### Table: density of states near the Fermi level, volume per atom and formation energy for crystals that contain niobium

For this entry we calculated the density of states near the Fermi level, volume per atom and formation energy of 12 crystals that contain niobium, using rev-vdW-DF2 as implemented in Quantum ESPRESSO. We list the mean atomic mass for reference only, since it comes from the formula and not from the calculations.

| crystal | structure | mean atomic mass (u) | DOS within 0.2 eV of the Fermi level (states/eV per atom) | volume per atom (Å³) | formation energy (eV/atom) |
|---|---|---|---|---|---|
| NbReTe2S2 | P-6m2 | 99.7 | 1.01 | 22.137 | -0.33 |
| NbPI | P-6m2 | 83.6 | 0.92 | 25.310 | -0.30 |
| NbSeS | P-3m1 | 68.0 | 0.91 | 20.457 | -1.06 |
| NbReSe2S2 | P-6m2 | 83.5 | 0.73 | 19.874 | -0.64 |
| NbSbI | P-6m2 | 113.9 | 0.63 | 25.665 | -0.18 |
| NbS2 | R-3m | 52.3 | 0.59 | 19.654 | -1.17 |
| NbMoS4 | Cm | 52.8 | 0.55 | 18.358 | -1.12 |
| NbWSe2S2 | P3m1 | 83.1 | 0.48 | 19.902 | -0.90 |
| NbWSe4 | P-6m2 | 98.8 | 0.47 | 21.314 | -0.73 |
| NbWS4 | P-6m2 | 67.5 | 0.44 | 18.623 | -1.08 |
| NbMoSnSe6 | P3m1 | 86.8 | 0.43 | 22.707 | -0.46 |
| NbSi4Ge4C | R3m | 50.8 | 0.39 | 19.459 | 0.34 |

The mean atomic mass and the volume per atom mostly rise together here, with a few crystals out of step. An exception to watch for is NbReTe2S2. Its mean atomic mass of 99.7 u is above the 83.6 u of NbPI, and still its volume per atom (22.137 Å³) is smaller than that of NbPI (25.310 Å³).

The mean atomic mass barely differs between NbPI (83.6 u) and NbReSe2S2 (83.5 u). The volume per atom does: 25.310 Å³ against 19.874 Å³. No crystal in the table has a volume per atom above that of NbSbI (25.665 Å³) or below that of NbMoS4 (18.358 Å³).